## Calculated gap between filled and empty levels, change in volume per atom and distance to the site's neighbours for bismuth-doped crystals

This table holds gap between filled and empty levels, change in volume per atom and distance to the site's neighbours of 8 bismuth-doped crystals. Each value is an HSE06 result from the unnamed code.

```
crystal	crystal structure	defect	gap between filled and empty levels (eV)	change in volume (%)	mean distance to neighbours (Å)
Cu2HgSiTe4	I-42m	Bi-doped, cell of 32 atoms	0.0	0.48	2.708
Ta2O5	C2/c	Bi-doped, cell of 28 atoms	3.3	1.33	2.072
AuSbTe	C2/c	Bi-doped, cell of 36 atoms	0.0	-0.79	3.197
Si	Cmcm	Bi-doped, cell of 60 atoms	0.0	1.10	2.653
SrSc2O4	Cmcm	Bi-doped, cell of 42 atoms	3.4	2.62	2.333
SiO2	C2/c	Bi-doped, cell of 24 atoms	1.6	4.86	2.080
Pb7Se2S5	P-1	Bi-doped, cell of 28 atoms	0.0	-0.15	2.895
In2S3	R-3c	Bi-doped, cell of 40 atoms	1.3	1.49	2.767
```

Mean gap between filled and empty levels: 2.8 eV for the 3 crystals that contain oxygen, 0.3 eV for the others. Change in volume per atom and gap between filled and empty levels tend to rise together. A larger change in volume per atom usually comes with a larger gap between filled and empty levels. Against the trend, Bi-doped SiO2 has a larger change in volume per atom than Bi-doped Ta2O5, 4.86 % against 1.33 %, and a gap between filled and empty levels that is smaller, 1.6 eV against 3.3 eV.